### Crystals with the rock-salt structure compared by formation energy and lattice parameter a

Calculations with MACE-MPA-0 in MACE 0.3.16 provided the formation energy and lattice parameter a of 9 crystals with the rock-salt structure, which are summarized in the table below.

| crystal | formation energy (eV/atom) | a (Å) |
|---|---|---|
| NiC | 1.05 | 4.0615 |
| GaN | -0.03 | 4.2645 |
| CoSi | 0.12 | 4.6741 |
| GaP | -0.08 | 5.1249 |
| GaAs | -0.06 | 5.3326 |
| AsS | 0.22 | 5.3515 |
| PdSb | -0.25 | 5.5586 |
| ZrTe | -0.52 | 5.9004 |
| GdAs | -1.54 | 5.9017 |

When the crystals are compared pairwise, the one with the larger lattice parameter a mostly has the lower formation energy. Not every pair follows the rule. For AsS the lattice parameter a is 5.3515 Å and for GaN it is 4.2645 Å, yet the formation energy of AsS (0.22 eV/atom) is higher than that of GaN (-0.03 eV/atom). The series GaN -0.03 eV/atom, GaP -0.08 eV/atom, GaAs -0.06 eV/atom replaces one element by the next one down the same group, and the formation energy does not change in a single direction. The highest formation energy in the table belongs to NiC, at 1.05 eV/atom, and the lowest to GdAs, at -1.54 eV/atom.